For 17 crystals that contain boron, shear modulus, transverse speed of sound and bulk modulus were calculated with PBEsol, using VASP. The results are collected below.

| crystal | structure | shear modulus (GPa) | transverse speed of sound (km/s) | bulk modulus (GPa) |
|---|---|---|---|---|
| LiGeBS4 | I-4 | 22.6 | 2.854 | 44 |
| InBAs2 | R3m | 33.3 | 2.439 | 72 |
| ScAlInBP4 | Cm | 35.0 | 3.078 | 78 |
| Sc3InB | Pm-3m | 57.1 | 3.628 | 82 |
| Al3BP4 | P-43m | 57.9 | 4.823 | 100 |
| AlGaB2As4 | P-42m | 63.8 | 3.632 | 96 |
| AlB2As3 | P3m1 | 70.7 | 3.927 | 103 |
| AlB2As3 | Imm2 | 76.8 | 4.082 | 109 |
| InB3P4 | I-42m | 93.9 | 4.887 | 128 |
| BaB6 | Pm-3m | 134.0 | 5.521 | 151 |
| AlGaB2N4 | R3m | 136.3 | 5.611 | 252 |
| AlInB3N5 | Cm | 156.1 | 5.618 | 262 |
| Y3ScB8 | P6/mmm | 165.7 | 5.845 | 178 |
| Ta2AlB6 | R-3m | 173.4 | 4.283 | 271 |
| YScB4 | Pmmm | 173.9 | 6.211 | 184 |
| TaV2B6 | R-3m | 232.2 | 5.454 | 303 |
| GaB3N4 | P-43m | 239.9 | 7.216 | 316 |

GaB3N4 and LiGeBS4 mark the two ends of the range in bulk modulus, with 316 GPa and 44 GPa. Crystals with higher bulk moduli mostly have higher shear moduli as well. The trend does not always hold. AlGaB2N4 has a higher bulk modulus than Y3ScB8 (252 GPa against 178 GPa), yet its shear modulus is lower: 136.3 GPa compared with 165.7 GPa. A mean bulk modulus of 277 GPa holds for the 3 crystals that contain nitrogen. The rest average 136 GPa.